**Maximum atomic spin moment and gap between filled and empty levels for a set of point defects in crystals that contain boron**

I ran PBE+D3 calculations in CP2K for 6 point defects in crystals that contain boron. The table gives the resulting maximum atomic spin moment and gap between filled and empty levels for each of them. All calculations start from structures relaxed with another method, PBE.

| crystal | crystal structure | defect | max. spin moment of an atom (μB) | gap between filled and empty levels (eV) |
|---|---|---|---|---|
| NaMgBO3 | C2/c | Si-doped, cell of 36 atoms | 0.7 | 1.22 |
| B4P3N | Pmm2 | P vacancy (site 2 of 2), cell of 31 atoms | 0.4 | 0.00 |
| CuBS2 | I-42d | I-doped, cell of 32 atoms | 0.4 | 0.28 |
| AlBN2 | P-4m2 | Zn-doped, cell of 32 atoms | 0.2 | 0.00 |
| AlBPN | P3m1 | B-on-P antisite, −1% biaxial strain in the (0001) plane, cell of 36 atoms | 0.0 | 0.00 |
| BP | wurtzite | B-on-P antisite, cell of 36 atoms | 0.0 | 0.00 |

Crystals with a larger maximum atomic spin moment mostly have a larger gap between filled and empty levels as well. If I take only the 3 crystals that contain phosphorus, the mean maximum atomic spin moment is 0.1 μB. Without them it is 0.4 μB.